The following table contains calculated values: the volume per atom, minimum optical phonon frequency and maximum zone-centre phonon frequency without LO shift of 9 crystals of space group P4/nmm, obtained with PET-OMAD-S in UPET.

\begin{tabular}{lrrr}
\hline
crystal & volume per atom (Å³) & min. optical phonon at Γ (cm⁻¹) & max. phonon at Γ, no LO shift (cm⁻¹) \\
\hline
ZrSO & 13.4 & 163.19 & 566.5 \\
NaFeAs & 17.2 & 132.11 & 304.4 \\
HfSiO & 12.8 & 101.16 & 533.5 \\
LaClO & 19.7 & 56.62 & 386.7 \\
LaZnPO & 17.5 & 43.56 & 405.6 \\
LiAl2Ag2 & 18.5 & 38.86 & 322.8 \\
LiAl2Cd2 & 21.0 & 36.09 & 325.8 \\
AlAgSi & 16.8 & 30.63 & 373.1 \\
NaCuTe & 22.1 & -31.18 & 167.7 \\
\hline
\end{tabular}

On the whole, the crystals with the higher maximum zone-centre phonon frequency without LO shift are those with the smaller volume per atom. Compare LaClO with NaFeAs. The maximum zone-centre phonon frequency without LO shift is higher for LaClO (386.7 cm⁻¹, against 304.4 cm⁻¹), while the volume per atom of LaClO is larger (19.7 Å³, against 17.2 Å³). Of the crystals in the table, 4 contain oxygen. Their mean volume per atom is 15.8 Å³, and that of the others 19.1 Å³. Imaginary phonon frequencies are reported in the table as negative values. Any such value shows that the structure is not stable in this form.